### Films that contain aluminium, density of states near the Fermi level and work function

This entry lists 9 films that contain aluminium together with their density of states near the Fermi level and work function, which I obtained from vdW-DF calculations in SIESTA. The crystal structures were relaxed beforehand with PBEsol, not with the method used here.

```
crystal	crystal structure	film	DOS within 0.2 eV of the Fermi level (states/eV per atom)	work function (eV)
LuAlNiRe(110)	F-43m	8.9 Å	1.0	2.8
AlIn2Ni2(0001)	–	10 Å, Al at the surface	0.3	4.2
TaNbAl6(010)	C2/m	9.6 Å	0.4	4.1
AlFeNi2(110)	–	8 Å, Fe at the surface	0.9	4.3
AlGaNi2(110)	–	8 Å, Ga at the surface	0.5	4.6
Al2Ni3Pt(110)	–	12 Å, Pt at the surface	0.6	4.9
AlNi(110)	–	8 Å, Al at the surface	0.5	4.5
ZnAl3C3(11-20)	R3m	8.4 Å	0.4	4.7
AlNi2Si(110)	–	8 Å, Si at the surface	0.4	4.8
```

Knowing the density of states near the Fermi level of a crystal in this table tells me little about its work function.